## Crystals that contain arsenic: band gaps

Below are band gaps of 9 crystals that contain arsenic, calculated with PBEsol using Quantum ESPRESSO 7.5. The structures used here had earlier been relaxed with PBE. Mean atomic masses come straight from the formulas, not from the calculations.

| crystal | structure | mean atomic mass (u) | band gap (eV) |
|---|---|---|---|
| Nb3AsP2 | Cm | 69.3 | 0.000 |
| AlGa4As5 | R3m | 68.0 | 0.292 |
| Ga3InSb2As2 | Cmm2 | 89.7 | 0.000 |
| Al2InAs3 | Cmc2_1 | 65.6 | 0.887 |
| In4SbAs3 | Amm2 | 100.7 | 0.000 |
| PbAs2O6 | P-31m | 50.3 | 2.094 |
| Ga2AsP | P-4m2 | 61.3 | 0.729 |
| SiSbAsO7 | P6_3 | 33.7 | 2.134 |
| AlIn2SbAs2 | I-4m2 | 88.0 | 0.000 |

Split by whether they contain indium, the crystals differ in mean band gap: 0.222 eV for those 4, 1.050 eV for the others. As a rule, the entries with a higher mean atomic mass are those with a smaller band gap. Compare Al2InAs3 with Ga2AsP. Al2InAs3 has the higher mean atomic mass, 65.6 u against 61.3 u, and still its band gap of 0.887 eV is larger than the 0.729 eV of Ga2AsP.